The table below lists density of states near the Fermi level, change in volume per atom and distance to the site's neighbours for 15 point defects in crystals that contain zirconium. All values were calculated with LDA in VASP.

```
crystal    crystal structure                                             defect  DOS within 0.4 eV of the Fermi level (states/eV per atom)  change in volume (%)  mean distance to neighbours (Å)
Zr3Hf               P6_3/mmc                                           16.7% Na                                                      1.104                   0.5                             3.15
ZrHfAl                  Ima2                                              25% W                                                      0.784                  -3.9                             3.15
Mg3Zr3Tl2               Amm2                                           8.33% Nb                                                      0.699                  -0.8                             3.08
Zr                    P6/mmm                                           5.56% Ti                                                      1.072                  -1.3                             3.05
ZrTiW2Si4               Pmm2                         Bi-doped, cell of 32 atoms                                                      0.594                   2.7                             2.94
Zr3Ag3Sn2               P4mm                                           12.5% Al                                                      0.486                  -0.9                             2.93
ZrPtSi2               Pmn2_1                                           12.5% As                                                      0.357                   2.9                             2.77
Zr2Ni                 I4/mcm  12.5% Cu, +1.2% biaxial strain in the (001) plane                                                      1.065                   0.1                             2.70
ZrTi3Si4                  Pm                          W-doped, cell of 32 atoms                                                      0.407                  -1.7                             2.61
Zr6NiTe2               P-62m                                           5.56% Hf                                                      0.725                  -0.2                             2.54
ZrHfCN                  P3m1                         Se-doped, cell of 36 atoms                                                      0.320                   3.5                             2.48
ZrNbCN                   R3m                                              25% S                                                      0.242                   6.3                             2.47
ZrHf3N4                 Imm2                                           16.7% Pb                                                      0.286                   5.5                             2.46
ZrTiN2                  R-3m                          O-doped, cell of 32 atoms                                                      0.362                   0.1                             2.25
Zr5Hf3N8               P-6m2                                           11.1% Ti                                                      0.267                  -0.7                             2.21
```

Crystals with a larger distance to the site's neighbours mostly have a higher density of states near the Fermi level as well. It is a tendency, not a strict rule. Mg3Zr3Tl2 with 8.33% Nb is one case that doesn't fit. Its distance to the site's neighbours of 3.08 Å is larger than the 2.70 Å of Zr2Ni with 12.5% Cu. Its density of states near the Fermi level of 0.699 states/eV per atom is lower than the 1.065 states/eV per atom of Zr2Ni with 12.5% Cu. Mg3Zr3Tl2 with 8.33% Nb and Zr with 5.56% Ti have nearly the same distance to the site's neighbours, 3.08 Å and 3.05 Å. Their density of states near the Fermi level differs clearly, 0.699 states/eV per atom against 1.072 states/eV per atom. Averaged over the 5 crystals that contain nitrogen, the density of states near the Fermi level is 0.295 states/eV per atom. For the rest it is 0.729 states/eV per atom. The density of states near the Fermi level ranges from 0.242 states/eV per atom for ZrNbCN with 25% S to 1.104 states/eV per atom for Zr3Hf with 16.7% Na.